We calculated the density and volume per atom of 12 crystals of space group Cmmm that contain oxygen with SevenNet-l3i5, using SevenNet 0.13.0. The results are given in the table. The mean atomic mass is not a calculated result. It follows from the formula.

| crystal | density (g/cm³) | volume per atom (Å³) | mean atomic mass (u) |
|---|---|---|---|
| ZnHgO2 | 7.73 | 16.0 | 74.49 |
| BaSrHf2O6 | 7.77 | 14.5 | 67.79 |
| Ba3Zr2HfO9 | 6.67 | 15.2 | 61.13 |
| CrIrO4 | 7.94 | 10.7 | 51.37 |
| Sr3Zr2HfO9 | 5.82 | 14.6 | 51.19 |
| BaSrZr2O6 | 5.58 | 15.0 | 50.34 |
| MoSnO4 | 6.25 | 12.3 | 46.44 |
| Sr4TiRuO8 | 5.30 | 14.0 | 44.81 |
| NbRuO4 | 6.21 | 11.5 | 43.00 |
| Ca3Zr2HfO9 | 4.86 | 14.2 | 41.68 |
| SiGe3O8 | 5.59 | 9.2 | 31.16 |
| SiGeO4 | 5.19 | 8.8 | 27.45 |

In general, a higher mean atomic mass goes with a larger volume per atom, with some exceptions. CrIrO4 and Ca3Zr2HfO9 go against this tendency. The mean atomic mass of CrIrO4 is higher (51.37 u against 41.68 u), yet its volume per atom is smaller (10.7 Å³ against 14.2 Å³). With almost equal mean atomic masses (51.37 u and 51.19 u), CrIrO4 and Sr3Zr2HfO9 still differ in volume per atom: 10.7 Å³ against 14.6 Å³.